In the following table, 6 crystals of space group P-3m1 that contain lithium are compared by their Drude plasma energy and formation energy, as calculated with PBEsol in VASP.

| crystal | Drude plasma energy (eV) | formation energy (eV/atom) |
|---|---|---|
| Na5Li | 5.80 | 0.03 |
| Li2CdAg3 | 7.06 | -0.18 |
| NaLi5 | 6.02 | 0.03 |
| LiCd2Ag3 | 8.07 | -0.14 |
| Na2Li | 5.77 | 0.04 |
| LiTiS2 | 3.90 | -1.51 |

A trend linking the Drude plasma energy to the formation energy cannot be discerned among these values. Values of the Drude plasma energy extend from 8.07 eV in the case of LiCd2Ag3 to 3.90 eV in the case of LiTiS2.